For 9 crystals of space group Im-3m that contain iron, the net spin moment per atom outside the frozen 4f shells, lattice parameter a and formation energy were obtained from PBE calculations carried out in VASP, and the results are compiled below.

| crystal | net moment per atom, without frozen 4f (μB) | a (Å) | formation energy (eV/atom) |
|---|---|---|---|
| Tb3In2Fe6 | 1.06 | 9.26 | −0.009 |
| Sm3Ga2Fe6 | 1.01 | 9.06 | −0.138 |
| Sm3Fe6Ge2 | 1.02 | 9.02 | −0.202 |
| Ho3Al2Fe6 | 0.93 | 8.97 | −0.199 |
| Dy3Ga2Fe6 | 0.98 | 8.97 | −0.205 |
| Ho3Zn2Fe6 | 1.05 | 8.95 | −0.093 |
| Dy3Fe6Si2 | 0.90 | 8.81 | −0.339 |
| Tb4Ga6FeGe6 | 0.00 | 8.63 | −0.483 |
| Tm4Fe7Ge6 | 0.38 | 8.14 | −0.412 |

The largest net spin moment per atom outside the frozen 4f shells is found for Tb3In2Fe6 (1.06 μB), the smallest for Tb4Ga6FeGe6 (0.00 μB). A larger net spin moment per atom outside the frozen 4f shells is generally accompanied by a higher formation energy, although the trend is not strict.

One counterexample is found in Sm3Fe6Ge2, whose net spin moment per atom outside the frozen 4f shells is larger than that of Sm3Ga2Fe6 (1.02 μB against 1.01 μB) while its formation energy is lower (−0.202 eV/atom against −0.138 eV/atom). When the crystals are divided according to whether they contain germanium, mean net spin moments per atom outside the frozen 4f shells of 0.47 μB (for the 3 that do) and 0.99 μB (for the others) are obtained.